### Calculated substitution energy and density of states near the Fermi level of bismuth-doped crystals

The following table holds the substitution energy and density of states near the Fermi level of 11 bismuth-doped crystals. The values come from calculations in the unnamed code with PBEsol.

```json
[
  {"crystal": "In", "crystal structure": "I4/mmm", "defect": "Bi-doped, cell of 32 atoms", "substitution energy (eV)": 0.08, "DOS within 0.4 eV of the Fermi level (states/eV per atom)": 0.4},
  {"crystal": "Au5Sn", "crystal structure": "R32", "defect": "Bi-doped, cell of 24 atoms", "substitution energy (eV)": 0.67, "DOS within 0.4 eV of the Fermi level (states/eV per atom)": 0.3},
  {"crystal": "Si5Ge6Pb", "crystal structure": "P3m1", "defect": "Bi-doped, cell of 36 atoms", "substitution energy (eV)": 0.99, "DOS within 0.4 eV of the Fermi level (states/eV per atom)": 0.3},
  {"crystal": "FeCo", "crystal structure": "CsCl type", "defect": "Bi-doped, cell of 32 atoms", "substitution energy (eV)": 2.18, "DOS within 0.4 eV of the Fermi level (states/eV per atom)": 0.9},
  {"crystal": "FeNi3", "crystal structure": "Cu3Au type", "defect": "Bi-doped, cell of 32 atoms", "substitution energy (eV)": 2.28, "DOS within 0.4 eV of the Fermi level (states/eV per atom)": 1.0},
  {"crystal": "Ni3Si", "crystal structure": "Cu3Au type", "defect": "Bi-doped, cell of 32 atoms", "substitution energy (eV)": 3.19, "DOS within 0.4 eV of the Fermi level (states/eV per atom)": 0.6},
  {"crystal": "VSiC2", "crystal structure": "P3m1", "defect": "Bi-doped, cell of 48 atoms", "substitution energy (eV)": 3.69, "DOS within 0.4 eV of the Fermi level (states/eV per atom)": 0.4},
  {"crystal": "UOs2Si2", "crystal structure": "I4/mmm", "defect": "Bi-doped, cell of 40 atoms", "substitution energy (eV)": 3.77, "DOS within 0.4 eV of the Fermi level (states/eV per atom)": 1.2},
  {"crystal": "Nb2C", "crystal structure": "CdI2 type", "defect": "Bi-doped, cell of 27 atoms", "substitution energy (eV)": 3.84, "DOS within 0.4 eV of the Fermi level (states/eV per atom)": 0.4},
  {"crystal": "TaSi4C5", "crystal structure": "P3m1", "defect": "Bi-doped, cell of 40 atoms", "substitution energy (eV)": 3.99, "DOS within 0.4 eV of the Fermi level (states/eV per atom)": 0.2},
  {"crystal": "WSi2", "crystal structure": "I4/mmm", "defect": "Bi-doped, cell of 48 atoms", "substitution energy (eV)": 4.36, "DOS within 0.4 eV of the Fermi level (states/eV per atom)": 0.2}
]
```

The density of states near the Fermi level and the substitution energy appear unrelated in these data.

Only neutral defects are considered. Atoms removed or added are exchanged with the pure elements.